Calculated data: elastic constant C11 and density of 10 crystals that contain tin. Method: PET-OMat-S. Program: UPET 0.3.1.

```json
[
  {"crystal": "Ni7Pd2Sn3 (P3m1)", "C11 (GPa)": 240, "density (g/cm³)": 9.8},
  {"crystal": "Al2Ni7Sn2 (P-6m2)", "C11 (GPa)": 238, "density (g/cm³)": 7.8},
  {"crystal": "Ni3Cu3Sn2 (R-3m)", "C11 (GPa)": 219, "density (g/cm³)": 9.2},
  {"crystal": "Zr6Sn2B (P-62m)", "C11 (GPa)": 187, "density (g/cm³)": 7.0},
  {"crystal": "Ni2AgAuPd2Sn2 (P3m1)", "C11 (GPa)": 97, "density (g/cm³)": 9.6},
  {"crystal": "SiGeSn2 (P-4m2)", "C11 (GPa)": 95, "density (g/cm³)": 4.8},
  {"crystal": "CoCuSn4 (P4/mmm)", "C11 (GPa)": 92, "density (g/cm³)": 7.8},
  {"crystal": "Si5Sn3 (P3m1)", "C11 (GPa)": 91, "density (g/cm³)": 4.0},
  {"crystal": "VGeSnC (P3m1)", "C11 (GPa)": 82, "density (g/cm³)": 5.7},
  {"crystal": "Mg2Sn (antifluorite)", "C11 (GPa)": 60, "density (g/cm³)": 3.5}
]
```

A higher elastic constant C11 mostly goes with a higher density in this table. Compare Al2Ni7Sn2 with Ni2AgAuPd2Sn2. Al2Ni7Sn2 has the higher elastic constant C11 (238 GPa against 97 GPa), but its density is lower (7.8 g/cm³ against 9.6 g/cm³).

The highest density is that of Ni7Pd2Sn3, at 9.8 g/cm³. The lowest density is that of Mg2Sn, at 3.5 g/cm³. Crystals that contain nickel number 4. On average their density is 9.1 g/cm³. For the remaining crystals it is 5.5 g/cm³.